Using VASP at the PBEsol level, I obtained the distance to the site's neighbours and substitution energy for 14 point defects in crystals that contain cobalt, as tabulated below.

<table>
<tr><th>crystal</th><th>crystal structure</th><th>defect</th><th>mean distance to neighbours (Å)</th><th>substitution energy (eV)</th></tr>
<tr><td>Co4Si3Ge</td><td>R3</td><td>Cu-doped, cell of 32 atoms</td><td>2.5666</td><td>1.42</td></tr>
<tr><td>FeCo</td><td>CsCl type</td><td>Be-doped, cell of 32 atoms</td><td>2.3907</td><td>-0.55</td></tr>
<tr><td>ZnCo2S4</td><td>spinel</td><td>Li-doped, cell of 28 atoms</td><td>2.3354</td><td>-0.30</td></tr>
<tr><td>CoCuSi4</td><td>R-3m</td><td>Ge-doped, +4.5% biaxial strain in the (0001) plane, cell of 24 atoms</td><td>2.6427</td><td>0.36</td></tr>
<tr><td>Fe9Co7</td><td>Pm-3m</td><td>Zn-doped, cell of 32 atoms</td><td>2.4701</td><td>0.40</td></tr>
<tr><td>ScCo3B2</td><td>P6/mmm</td><td>Ta-doped, cell of 36 atoms</td><td>2.8040</td><td>0.69</td></tr>
<tr><td>HfCo2</td><td>cubic Laves</td><td>Fe-doped, cell of 24 atoms</td><td>2.3778</td><td>0.13</td></tr>
<tr><td>ZrCoSb</td><td>half-Heusler</td><td>Sn-doped, cell of 24 atoms</td><td>2.6357</td><td>1.03</td></tr>
<tr><td>Cr2CoO4</td><td>spinel</td><td>Mg-doped, cell of 28 atoms</td><td>1.9757</td><td>-4.57</td></tr>
<tr><td>Al2CoPt</td><td>P4/mmm</td><td>Mn-doped, cell of 32 atoms</td><td>2.4794</td><td>0.59</td></tr>
<tr><td>CsCo2As2</td><td>I4/mmm</td><td>Ni-doped, cell of 25 atoms</td><td>2.3192</td><td>0.26</td></tr>
<tr><td>CoNiSi4</td><td>P4/mmm</td><td>Au-doped, cell of 24 atoms</td><td>2.4868</td><td>2.29</td></tr>
<tr><td>AlFeCo2</td><td>Heusler</td><td>Ga-doped, cell of 32 atoms</td><td>2.4619</td><td>-0.37</td></tr>
<tr><td>Al4Co2NiIr</td><td>P4/mmm</td><td>Zn-doped, cell of 32 atoms</td><td>2.6928</td><td>1.46</td></tr>
</table>

I observe a tendency for the substitution energy to increase along with the distance to the site's neighbours, with some exceptions. Compare Ta-doped ScCo3B2 and Au-doped CoNiSi4. The distance to the site's neighbours of Ta-doped ScCo3B2 is larger (2.8040 Å against 2.4868 Å), but its substitution energy is lower (0.69 eV against 2.29 eV), contrary to the tendency. I find the highest substitution energy for Au-doped CoNiSi4 and the lowest for Mg-doped Cr2CoO4, at 2.29 eV and -4.57 eV respectively. The mean substitution energy is 1.36 eV for the 3 crystals that contain silicon and -0.11 eV for those that do not.

The energies I report are for neutral defects, where the exchanged atoms come from or go to the pure elements.